## Values of volume per atom and formation energy for a set of crystals of space group R32

For 11 crystals of space group R32, I calculated the volume per atom and formation energy with SevenNet-0 in SevenNet 0.13.0, and the results are in the table below. As for the mean atomic mass, that is taken from the formula rather than calculated.

\begin{tabular}{lrrr}
\hline
crystal & volume per atom (Å³) & mean atomic mass (u) & formation energy (eV/atom) \\
\hline
LaScAl2O6 & 10.496 & 33.4 & -3.232 \\
BaHfTi2O6 & 12.326 & 50.8 & -2.923 \\
LaYGa2O6 & 11.783 & 46.3 & -2.685 \\
MgSiO3 & 8.838 & 20.1 & -2.624 \\
TiAl2PbO6 & 10.591 & 40.5 & -2.397 \\
Ti2SnPbO6 & 12.380 & 51.8 & -2.278 \\
MgSnO3 & 11.717 & 38.2 & -2.110 \\
CeIn2PbO6 & 14.386 & 67.3 & -1.911 \\
Sr3CaSi8 & 23.030 & 44.0 & -0.374 \\
Fe4Se3S3 & 15.430 & 55.6 & -0.341 \\
Co5Mo3 & 12.697 & 72.8 & 0.031 \\
\hline
\end{tabular}

The highest formation energy belongs to Co5Mo3 (0.031 eV/atom), while LaScAl2O6 has the lowest (-3.232 eV/atom). There is a tendency for a higher formation energy to come with a larger volume per atom. TiAl2PbO6 doesn't follow this. Its formation energy is higher than that of BaHfTi2O6 (-2.397 eV/atom against -2.923 eV/atom), yet its volume per atom, 10.591 Å³, is smaller than the 12.326 Å³ of BaHfTi2O6. Another case is Co5Mo3, which has a higher formation energy than Sr3CaSi8 (0.031 eV/atom vs. -0.374 eV/atom) and still ends up with a smaller volume per atom: 12.697 Å³, compared with 23.030 Å³ for Sr3CaSi8. Taking the 8 crystals that contain oxygen, the mean formation energy is -2.520 eV/atom, against -0.228 eV/atom for the rest. One caveat: calculations like these can't show that every crystal here can be made, and some exist only on paper.